Volume per atom and density of crystals of space group P4_2/nmc

PET-OMAD-S calculations in UPET supplied the volume per atom and density of the 6 crystals of space group P4_2/nmc in the following table. The mean atomic mass is fixed by the composition and is not an outcome of the calculations.

```
crystal  volume per atom (Å³)  mean atomic mass (u)  density (g/cm³)
HfO2                    10.87                  70.2             10.7
SnO2                    11.43                  50.2              7.3
ZrO2                    11.08                  41.1              6.2
ZrSe2                   23.30                  83.1              5.9
TiSe2                   20.56                  68.6              5.5
ZrS2                    20.05                  51.8              4.3
```

On the whole, the density is lower where the volume per atom is larger. A departure from this is found for ZrSe2 and ZrS2. Although the volume per atom of ZrSe2 is larger (23.30 Å³ versus 20.05 Å³), its density is higher (5.9 g/cm³ versus 4.3 g/cm³).

The greater density of ZrSe2 compared with ZrS2, despite its larger volume per atom, is explained by the mean atomic mass: 83.1 u for ZrSe2 against 51.8 u for ZrS2. Moving down the group, the density rises at some steps and falls at others (ZrO2 6.2 g/cm³, ZrS2 4.3 g/cm³, ZrSe2 5.9 g/cm³). For HfO2 and ZrO2 the volume per atom is nearly equal (10.87 Å³, 11.08 Å³), while the density differs markedly (10.7 g/cm³, 6.2 g/cm³). A mean density of 8.1 g/cm³ is found for the 3 crystals that contain oxygen, and of 5.2 g/cm³ for the rest.